Computed formation energy and longitudinal speed of sound for a set of crystals that contain platinum

In this example we consider 11 crystals that contain platinum. For each of them the formation energy and longitudinal speed of sound were calculated at the PET-OMAD-S level using UPET 0.3.1, and the results are collected in the following table.

```
crystal       structure  formation energy (eV/atom)  longitudinal speed of sound (km/s)
Cu5Pt              P2/m                       −0.07                                 4.5
PtW2Si3              Cm                       −0.23                                 5.0
Pt5Te4           P2_1/c                       −0.23                                 3.7
PtS            P4_2/mmc                       −0.47                                 4.1
Pt8SiGe3         P4/mmm                       −0.49                                 4.2
PdPtGe               Pm                       −0.49                                 4.1
Pt6Si2Ge           Fmmm                       −0.62                                 4.2
ZrPtSn2S8          C2/m                       −0.67                                 3.8
Al3Pt2            P-3m1                       −0.98                                 5.1
Lu3InPt3Sn2        Amm2                       −1.04                                 3.6
ScPt3        Cu3Au type                       −1.05                                 4.4
```

If we compare formation energy and longitudinal speed of sound, no consistent pattern emerges in this set. Although Lu3InPt3Sn2 and ScPt3 have almost equal formation energy, −1.04 eV/atom and −1.05 eV/atom, their values of longitudinal speed of sound are clearly different, 3.6 km/s and 4.4 km/s.